The table below lists the density, maximum atomic spin moment and Fermi velocity of 10 crystals that contain silver. All values were calculated with PBEsol in VASP 6.6.1.

| crystal | structure | density (g/cm³) | max. spin moment of an atom (μB) | mean Fermi velocity (×10⁵ m/s) |
|---|---|---|---|---|
| AgIr | R-3m | 16.5 | 0.00 | 3.386 |
| NiAg | NiAs type | 10.2 | 0.16 | 2.963 |
| AgRu3 | Cu3Au type | 12.1 | 0.48 | 3.450 |
| AlCo2Ag | Heusler | 8.4 | 0.71 | 2.116 |
| CoCuAg2 | P4mm | 10.2 | 1.64 | 2.895 |
| CoCu2Ag | R3m | 9.7 | 1.66 | 4.102 |
| CoCuAg2 | P4/mmm | 10.1 | 1.74 | 3.206 |
| CoAgBr2 | R3m | 5.7 | 1.85 | 1.609 |
| LiErAg2 | P4/mmm | 7.9 | 2.44 | 1.550 |
| Fe2CoAg | Pmmm | 9.2 | 2.61 | 3.381 |

Among these crystals the maximum atomic spin moment is largest for Fe2CoAg and smallest for AgIr, with values of 2.61 μB and 0.00 μB. The density and the maximum atomic spin moment tend to run in opposite directions here. Where the density is higher, the maximum atomic spin moment is mostly smaller.

CoCuAg2 (P4/mmm) and AlCo2Ag show an exception. The density is higher for CoCuAg2 (P4/mmm) (10.1 g/cm³, against 8.4 g/cm³ for AlCo2Ag), yet the maximum atomic spin moment of CoCuAg2 (P4/mmm) is larger: 1.74 μB against 0.71 μB. A mean maximum atomic spin moment of 1.70 μB is found for the 6 crystals that contain cobalt, against 0.77 μB for all other crystals in the table. The density hardly differs between NiAg and CoCuAg2 (P4/mmm), at 10.2 g/cm³ and 10.1 g/cm³. Their maximum atomic spin moments, 0.16 μB and 1.74 μB, differ clearly.